**Calculated density and mean nearest-neighbour distance of crystals of three elements**

The table lists the density and mean nearest-neighbour distance of 13 crystals of three elements, calculated with PBEsol in CP2K. Mean atomic masses are taken from the chemical formula, not calculated.

```json
[
  {"crystal": "LiClO4", "structure": "P4_2/nmc", "density (g/cm³)": 2.109, "mean atomic mass (u)": 17.7, "mean nearest-neighbour distance (Å)": 1.5874},
  {"crystal": "LuAlO3", "structure": "R-3c", "density (g/cm³)": 8.368, "mean atomic mass (u)": 50.0, "mean nearest-neighbour distance (Å)": 1.9471},
  {"crystal": "Sc2ZnO4", "structure": "spinel", "density (g/cm³)": 4.399, "mean atomic mass (u)": 31.3, "mean nearest-neighbour distance (Å)": 2.0467},
  {"crystal": "Si2Sn3C3", "structure": "P3m1", "density (g/cm³)": 5.272, "mean atomic mass (u)": 56.0, "mean nearest-neighbour distance (Å)": 2.0823},
  {"crystal": "Ta4CN3", "structure": "Cmmm", "density (g/cm³)": 15.327, "mean atomic mass (u)": 97.2, "mean nearest-neighbour distance (Å)": 2.1666},
  {"crystal": "ZrVC2", "structure": "P4/mmm", "density (g/cm³)": 6.308, "mean atomic mass (u)": 41.5, "mean nearest-neighbour distance (Å)": 2.1964},
  {"crystal": "BaSnO3", "structure": "R-3c", "density (g/cm³)": 6.945, "mean atomic mass (u)": 60.8, "mean nearest-neighbour distance (Å)": 2.2307},
  {"crystal": "Ni4GeSn", "structure": "P-6m2", "density (g/cm³)": 9.205, "mean atomic mass (u)": 71.0, "mean nearest-neighbour distance (Å)": 2.4264},
  {"crystal": "FeAgAs", "structure": "P4/nmm", "density (g/cm³)": 8.793, "mean atomic mass (u)": 79.5, "mean nearest-neighbour distance (Å)": 2.4316},
  {"crystal": "NbAlRu2", "structure": "P4/mmm", "density (g/cm³)": 9.175, "mean atomic mass (u)": 80.5, "mean nearest-neighbour distance (Å)": 2.6560},
  {"crystal": "GaAlSb2", "structure": "P3m1", "density (g/cm³)": 4.760, "mean atomic mass (u)": 85.1, "mean nearest-neighbour distance (Å)": 2.6774},
  {"crystal": "In2AuSb3", "structure": "P-3m1", "density (g/cm³)": 8.191, "mean atomic mass (u)": 132.0, "mean nearest-neighbour distance (Å)": 2.9149},
  {"crystal": "Y2In8Co", "structure": "P4/mmm", "density (g/cm³)": 7.734, "mean atomic mass (u)": 105.0, "mean nearest-neighbour distance (Å)": 2.9699}
]
```

Y2In8Co has the largest mean nearest-neighbour distance in the table (2.9699 Å), and LiClO4 has the smallest mean nearest-neighbour distance (1.5874 Å). Where the mean nearest-neighbour distance is larger, the mean atomic mass is usually higher too. Ni4GeSn has a larger mean nearest-neighbour distance than Ta4CN3, 2.4264 Å against 2.1666 Å, but a lower mean atomic mass, 71.0 u against 97.2 u. This runs against the trend. For Ta4CN3 and ZrVC2 the mean nearest-neighbour distance nearly matches (2.1666 Å, 2.1964 Å), while the mean atomic mass clearly does not (97.2 u, 41.5 u).